Calculations with PBEsol in VASP 6.6.1 were carried out for 6 point defects in crystals that contain copper, and the resulting maximum shift of a host atom and density of states near the Fermi level are collected in the table.

| crystal | crystal structure | defect | max. shift of a host atom (Å) | DOS within 0.4 eV of the Fermi level (states/eV per atom) |
|---|---|---|---|---|
| ScZrCu2 | P4/mmm | Sc-on-Cu antisite, cell of 32 atoms | 0.1 | 1.07 |
| Al2CuRu | Amm2 | Ru vacancy (next to 8 Al, 3 Cu and 3 Ru), cell of 23 atoms | 0.1 | 0.35 |
| NiCuSe2 | P3m1 | Se-on-Cu antisite (site 1 of 3), cell of 36 atoms | 0.4 | 0.53 |
| AlCu3 | Cu3Au type | Al-on-Cu antisite (site 2 of 2), cell of 32 atoms | 0.1 | 0.30 |
| InCuSnO4 | Imma | In-on-Cu antisite, cell of 28 atoms | 0.3 | 0.19 |
| Cu4SbAs | P4mm | Cu vacancy (next to 2 As, 8 Cu and 2 Sb), cell of 23 atoms | 0.6 | 0.35 |

The lowest density of states near the Fermi level is obtained for the In-on-Cu antisite in InCuSnO4 (0.19 states/eV per atom) and the highest density of states near the Fermi level for the Sc-on-Cu antisite in ScZrCu2 (1.07 states/eV per atom). In this set of crystals, maximum shift of a host atom and density of states near the Fermi level do not appear to be related in any clear way.